The values in the table were not taken from experiment but calculated with G0W0@PBE in VASP 6.6.1: they gave the band gaps of 6 crystals of space group P4/mmm. The calculations started from structures that had been relaxed with PBE. The mean atomic mass needed no calculation of the kind described above, since it followed from the formula alone.

| crystal | band gap (eV) | mean atomic mass (u) |
|---|---|---|
| CsNaF2 | 7.1 | 48.5 |
| SrLi4Te2Br2 | 3.9 | 58.9 |
| SrHf2PbO6 | 3.8 | 74.8 |
| Hf3SnO8 | 2.7 | 65.2 |
| CaTiSO2 | 1.7 | 30.4 |
| ZrHfGe2O6 | 1.7 | 51.1 |

In this table, the mean atomic mass and the band gap showed no clear relation to each other.